**Calculated elastic constant C12, elastic constant C11 and density of states near the Fermi level of elemental crystals**

Here we list 10 elemental crystals together with their elastic constant C12, elastic constant C11 and density of states near the Fermi level. The values are results of AM05 calculations that we run in VASP 6.6.1.

```
crystal   C12 (GPa)  C11 (GPa)  DOS within 0.2 eV of the Fermi level (states/eV per atom)
Au (fcc)      164.6     191.82                                                        0.3
Al (fcc)       66.3     128.56                                                        0.4
Ga (fcc)       61.3      58.25                                                        0.4
Li (bcc)       12.9      14.29                                                        0.5
K (fcc)         3.2       3.92                                                        0.8
Ru (hcp)      201.4     644.74                                                        0.8
Rb (bcc)        2.5       3.01                                                        0.9
Ir (fcc)      262.9     660.14                                                        0.9
Rh (fcc)      210.7     480.08                                                        1.3
Pt (fcc)      256.2     363.88                                                        1.8
```

As a rule, where the elastic constant C11 is higher, the elastic constant C12 is higher too. Compare Ru with Pt: Ru has the higher elastic constant C11, 644.74 GPa against 363.88 GPa, while its elastic constant C12 of 201.4 GPa is lower than the 256.2 GPa of Pt. Ir shows the highest elastic constant C12 in the table, at 262.9 GPa, while Rb has the lowest, at 2.5 GPa.